The table below lists the calculated mean nearest-neighbour distance and Fermi velocity of 11 crystals that contain niobium. All values were obtained with SCAN in VASP.

| crystal | structure | mean nearest-neighbour distance (Å) | mean Fermi velocity (×10⁵ m/s) |
|---|---|---|---|
| NbVCN | P3m1 | 2.1114 | 3.58 |
| NbRuN2 | P4/mmm | 2.1525 | 6.24 |
| TaNbCN | P3m1 | 2.2007 | 4.63 |
| NbRh3 | Cu3Au type | 2.7271 | 5.67 |
| NbIr3 | Cu3Au type | 2.7253 | 6.75 |
| NbC | WC type | 2.2832 | 3.73 |
| NbSeF2 | P4/mmm | 2.1603 | 4.64 |
| NbWMo | P3m1 | 2.7536 | 7.93 |
| NbVB | P3m1 | 2.1575 | 3.61 |
| NbVC | P3m1 | 2.0869 | 2.62 |
| TaNbC2 | P4/mmm | 2.2273 | 9.03 |

The mean nearest-neighbour distance and the Fermi velocity largely move together, so a larger mean nearest-neighbour distance mostly comes with a higher Fermi velocity. An exception is NbC: its mean nearest-neighbour distance is larger than that of NbRuN2 (2.2832 Å against 2.1525 Å), yet its Fermi velocity is lower (3.73 ×10⁵ m/s against 6.24 ×10⁵ m/s). The comparison of NbRh3 with TaNbC2 departs from the tendency as well, since NbRh3 has the larger mean nearest-neighbour distance, 2.7271 Å compared with 2.2273 Å, while its Fermi velocity is lower, at 5.67 ×10⁵ m/s against 9.03 ×10⁵ m/s. Among these crystals, TaNbC2 has the highest Fermi velocity at 9.03 ×10⁵ m/s, while NbVC has the lowest at 2.62 ×10⁵ m/s. The 3 crystals that contain vanadium have a mean Fermi velocity of 3.27 ×10⁵ m/s, while the others average 6.08 ×10⁵ m/s. TaNbCN and TaNbC2 have nearly the same mean nearest-neighbour distance (2.2007 Å and 2.2273 Å), but their Fermi velocity differs clearly, at 4.63 ×10⁵ m/s and 9.03 ×10⁵ m/s.